# Table of volume per atom, band gap and density for crystals of space group I-42d

For 9 crystals of space group I-42d, the table gives volume per atom, band gap and density as calculated with r2SCAN+D3(BJ)-ATM in the unnamed plane-wave code.

| crystal | volume per atom (Å³) | band gap (eV) | density (g/cm³) |
|---|---|---|---|
| TiSi3O8 | 18.3 | 4.7 | 1.963 |
| SiS2 | 21.7 | 3.4 | 2.347 |
| SnO2 | 21.6 | 2.9 | 3.858 |
| AlAgS2 | 21.0 | 2.5 | 3.938 |
| MgCdTe2 | 34.0 | 2.2 | 4.786 |
| CuBSe2 | 16.7 | 1.7 | 5.771 |
| MgGeAs2 | 24.4 | 1.3 | 4.206 |
| GaCuTe2 | 27.0 | 0.8 | 5.984 |
| MgGeSb2 | 31.0 | 0.8 | 4.559 |

Crystals with a larger band gap mostly have a lower density. Exceptions exist. For MgCdTe2, the band gap is 2.2 eV and the density 4.786 g/cm³, for MgGeAs2 they are 1.3 eV and 4.206 g/cm³, so the band gap of MgCdTe2 is larger while its density is higher. Likewise, CuBSe2 combines a larger band gap than MgGeSb2 (1.7 eV against 0.8 eV) with a higher density (5.771 g/cm³ against 4.559 g/cm³). The 3 crystals that contain magnesium have a mean band gap of 1.4 eV, the others one of 2.7 eV.